### Computed mean nearest-neighbour distance, formation energy and density of crystals that contain palladium

I calculated the mean nearest-neighbour distance, formation energy and density of 18 crystals that contain palladium with PET-OMat-S in UPET 0.3.1. The results are in the table. The mean atomic mass in the table is not a calculated result. It follows from the formula.

| crystal | structure | mean atomic mass (u) | mean nearest-neighbour distance (Å) | formation energy (eV/atom) | density (g/cm³) |
|---|---|---|---|---|---|
| ZrPdSi4 | Amm2 | 52 | 2.615 | -0.27 | 5.5 |
| NbPdGe | P4/nmm | 91 | 2.605 | -0.29 | 8.8 |
| FeCoPd2 | F-43m | 82 | 2.619 | 0.08 | 9.8 |
| Nb2Ni5Pd5 | Pmmm | 84 | 2.648 | -0.22 | 10.1 |
| Co2Pd2RuSi5 | P4mm | 57 | 2.487 | -0.35 | 7.6 |
| ZrPdSi2 | Pmn2_1 | 63 | 2.589 | -0.63 | 6.6 |
| Fe2Pd3Pt3 | P4mm | 127 | 2.749 | -0.16 | 14.3 |
| CoPdSe2 | R-3m | 81 | 2.374 | -0.17 | 7.2 |
| MnFeNiPd | Ama2 | 69 | 2.569 | -0.03 | 8.7 |
| PdRuSi4 | R-3m | 53 | 2.450 | -0.28 | 5.7 |
| Co2NiPdGe4 | Pm | 72 | 2.380 | -0.29 | 8.4 |
| Cd3Pd3Sb2 | Pm | 113 | 2.775 | -0.26 | 9.2 |
| PdSi | P2_13 | 67 | 2.586 | -0.37 | 7.7 |
| MnFe2Ni6Pd3 | Pm | 70 | 2.520 | -0.09 | 9.3 |
| CoPdSiGe | P4mm | 67 | 2.399 | -0.29 | 8.1 |
| NiPd | C2/m | 83 | 2.540 | 0.02 | 10.4 |
| ZnAl4Pd | I422 | 47 | 2.626 | -0.27 | 4.8 |
| Mn3CoNiPd | P4mm | 65 | 2.540 | -0.09 | 8.2 |

The density is highest for Fe2Pd3Pt3 (14.3 g/cm³) and lowest for ZnAl4Pd (4.8 g/cm³). There is a tendency for the density to be higher in crystals whose mean atomic mass is higher. An exception is CoPdSe2: its mean atomic mass is higher than that of Mn3CoNiPd (81 u against 65 u), yet its density is lower (7.2 g/cm³ against 8.2 g/cm³). Although its atoms are heavier, CoPdSe2 is less dense than Mn3CoNiPd, because its volume per atom is larger: 18.6 Å³ against 13.0 Å³. Density is mean atomic mass over volume per atom, so the extra room outweighs the extra mass. Likewise, the mean atomic mass of NbPdGe is higher than that of FeCoPd2 (91 u and 82 u), yet its density is lower, with 8.8 g/cm³ for NbPdGe and 9.8 g/cm³ for FeCoPd2. The volume per atom is 17.1 Å³ for NbPdGe and 13.8 Å³ for FeCoPd2. That difference explains why NbPdGe is the less dense crystal despite its heavier atoms, since density is mean atomic mass divided by volume per atom. Of the crystals, 4 contain iron. Their mean density is 10.5 g/cm³, that of the others 7.7 g/cm³.